Scope: 10 crystals of space group Pm. Quantities: band gap, density, effective hole mass and mean nearest-neighbour distance. All were calculated with PBE+D3(BJ) in VASP 6.6.1.

| crystal | band gap (eV) | density (g/cm³) | hole mass (mₑ) | mean nearest-neighbour distance (Å) |
|---|---|---|---|---|
| W3MoTe3Se4S | 0.658 | 9.0 | 1.124 | 2.550 |
| W4SeS7 | 0.863 | 8.1 | 0.657 | 2.417 |
| InBi2SbTe4S2 | 0.361 | 6.9 | 0.203 | 2.883 |
| Bi4Sb4Te6SeS5 | 0.365 | 6.8 | 0.226 | 2.921 |
| HfTiAs2Br2 | 0.936 | 6.3 | 1.430 | 2.588 |
| Sc2SbAsTe2Se4 | 0.364 | 5.7 | 0.191 | 2.724 |
| Mg2PbI3Br3 | 2.369 | 4.9 | 1.426 | 2.879 |
| Zr4SeS7 | 0.660 | 4.1 | 0.340 | 2.564 |
| ZrTiSeS5 | 0.510 | 4.0 | 0.617 | 2.337 |
| Al4Se3S | 1.192 | 3.3 | 0.463 | 2.400 |

Sorting by effective hole mass roughly sorts by band gap too. A larger effective hole mass mostly means a larger band gap. W3MoTe3Se4S and Al4Se3S go against this. W3MoTe3Se4S has the larger effective hole mass (1.124 mₑ against 0.463 mₑ), yet its band gap is smaller: 0.658 eV against 1.192 eV. Mean band gap: 0.363 eV for the 3 crystals that contain antimony, 1.027 eV for the rest.